Minimum direct gaps for a set of crystals of three elements

Listed here are minimum direct gaps for 8 crystals of three elements. They were obtained from calculations with Quantum ESPRESSO 7.5 at the rVV10 level. All calculations used geometries relaxed beforehand with r2SCAN. The mean atomic mass requires no calculation beyond the formula of each crystal.

```
crystal,structure,minimum direct gap (eV),mean atomic mass (u)
YNbO4,C2/m,3.903,40.97
MoPb2O5,C2/m,2.889,73.79
HfSnO4,P-42_1m,2.607,60.20
Ag2CO3,P2_1/m,1.154,45.96
CdPbTe2,R3m,1.142,143.70
RbAuI3,C2/m,0.821,132.63
CuBiO2,Immm,0.672,76.13
MgHgTe2,R3m,0.149,120.02
```

The mean atomic mass and the minimum direct gap broadly move in opposite directions: a higher mean atomic mass usually comes with a smaller minimum direct gap. MoPb2O5 and Ag2CO3 do not follow this tendency. MoPb2O5 has the higher mean atomic mass (73.79 u against 45.96 u), but its minimum direct gap (2.889 eV) is larger than that of Ag2CO3 (1.154 eV). Another case: with mean atomic mass values of 143.70 u for CdPbTe2 and 76.13 u for CuBiO2, CdPbTe2 has the higher mean atomic mass, while its minimum direct gap of 1.142 eV is larger than the value of 0.672 eV found for CuBiO2. YNbO4 has the largest minimum direct gap in this set (3.903 eV). The smallest value is that of MgHgTe2 (0.149 eV). The mean minimum direct gap is 2.245 eV over the 5 crystals that contain oxygen and 0.704 eV over all other entries.